Values of density, transverse speed of sound and volume per atom were calculated for 12 crystals of three elements using vdW-DF in SIESTA and are tabulated here.

```
crystal         structure  density (g/cm³)  transverse speed of sound (km/s)  volume per atom (Å³)
LiLaAg              P-6m2              5.4                              1.57                26.063
LaZnAg              P-6m2              6.8                              1.74                25.278
LiIn2Ir           Heusler              9.7                              1.78                18.394
HfTaC2              P-4m2             10.4                              2.57                15.333
TaHgO3   cubic perovskite             10.7                              2.53                13.383
TaCdO3   cubic perovskite              8.5                              2.66                13.286
KTaO3    cubic perovskite              6.7                              4.29                13.281
TaZnO3   cubic perovskite              7.6                              2.89                12.922
ZrNbC2             P4/mmm              6.9                              5.11                12.452
HfNbC2             P4/mmm             10.0                              4.36                12.221
ZnSiN2                R3m              4.5                              4.36                11.162
LiTaO3                R3c              7.0                              3.26                11.120
```

The largest and smallest values of transverse speed of sound are found for ZrNbC2 (5.11 km/s) and LiLaAg (1.57 km/s) respectively. In general, a larger volume per atom goes with a lower transverse speed of sound in this table. One exception is ZrNbC2 compared with LiTaO3. Its volume per atom of 12.452 Å³ exceeds the 11.120 Å³ of LiTaO3, while its transverse speed of sound of 5.11 km/s is higher than the 3.26 km/s of LiTaO3. Splitting the table, the 3 crystals that contain carbon give a mean transverse speed of sound of 4.01 km/s and the others a mean of 2.79 km/s. A close match in volume per atom (13.286 Å³ for TaCdO3, 13.281 Å³ for KTaO3) does not carry over to transverse speed of sound, which is 2.66 km/s for TaCdO3 and 4.29 km/s for KTaO3. Replacing one element by the next heavier one in its group lowers the transverse speed of sound at every step: TaZnO3 2.89 km/s, TaCdO3 2.66 km/s, TaHgO3 2.53 km/s.